Selected crystals with the zinc-blende structure: calculated band gap, density and volume per atom

Values of band gap, density and volume per atom are given for 16 crystals with the zinc-blende structure. They were obtained from r2SCAN calculations run in the unnamed code. Mean atomic masses are derived from the formulas, not from the calculations.

| crystal | band gap (eV) | density (g/cm³) | mean atomic mass (u) | volume per atom (Å³) |
|---|---|---|---|---|
| MgS | 4.1 | 2.06 | 28 | 22.74 |
| RbBr | 4.7 | 2.37 | 83 | 57.94 |
| ScB | 0.0 | 2.38 | 28 | 19.48 |
| BN | 5.0 | 3.50 | 12 | 5.88 |
| BaTe | 2.9 | 3.67 | 132 | 59.97 |
| YSb | 1.8 | 4.19 | 105 | 41.72 |
| VSb | 0.0 | 4.79 | 86 | 29.91 |
| ZnTe | 1.8 | 5.61 | 96 | 28.58 |
| WS | 0.0 | 6.92 | 108 | 25.92 |
| HgTe | 0.0 | 7.67 | 164 | 35.49 |
| YbC | 0.0 | 7.84 | 93 | 19.60 |
| HfB | 0.0 | 8.79 | 95 | 17.88 |
| PtP | 0.0 | 9.95 | 113 | 18.86 |
| OsTe | 0.0 | 10.49 | 159 | 25.15 |
| OsSe | 0.0 | 10.93 | 135 | 20.45 |
| TaN | 0.0 | 12.21 | 97 | 13.25 |

- A higher density mostly goes with a smaller band gap in these crystals.
- Counter to this, ZnTe combines a higher density than ScB (5.61 g/cm³ against 2.38 g/cm³) with a larger band gap (1.8 eV against 0.0 eV).
- The density of RbBr, 2.37 g/cm³, is close to that of ScB, 2.38 g/cm³. Their band gap differs markedly, 4.7 eV against 0.0 eV.
- No crystal in the table exceeds TaN in density (12.21 g/cm³), and none falls below MgS (2.06 g/cm³).